## Elastic constant C33 and formation energy of crystals of four elements

This table covers 12 crystals of four elements. For each crystal it gives elastic constant C33 and formation energy. The values come from PET-MAD-S 1.6 calculations run in UPET 0.3.1.

```
crystal              C33 (GPa)  formation energy (eV/atom)
HfHgSbN (P3m1)            96.2                        0.15
AlAg2Ir2As (P4mm)        207.3                       −0.20
Ga4Sb2AsP (P-42m)         92.4                       −0.31
Ag2HgGeS4 (I-4)           62.1                       −0.32
Li4Cd2CS2 (P4/mmm)        55.0                       −0.36
Li2AlCuAs2 (R3m)          41.7                       −0.56
Cd2SnPb2S5 (R3m)          94.4                       −0.66
TiWPC (P-6m2)            381.7                       −0.70
BeCd3SeS3 (P3m1)         127.8                       −0.77
MgZn4Cd3Se8 (P3m1)       100.9                       −0.88
MgPb2SeS2 (P3m1)          96.0                       −0.96
BaSrLi2Cl6 (P4/mmm)       76.4                       −2.48
```

The formation energy does not follow the elastic constant C33 in any clear way here.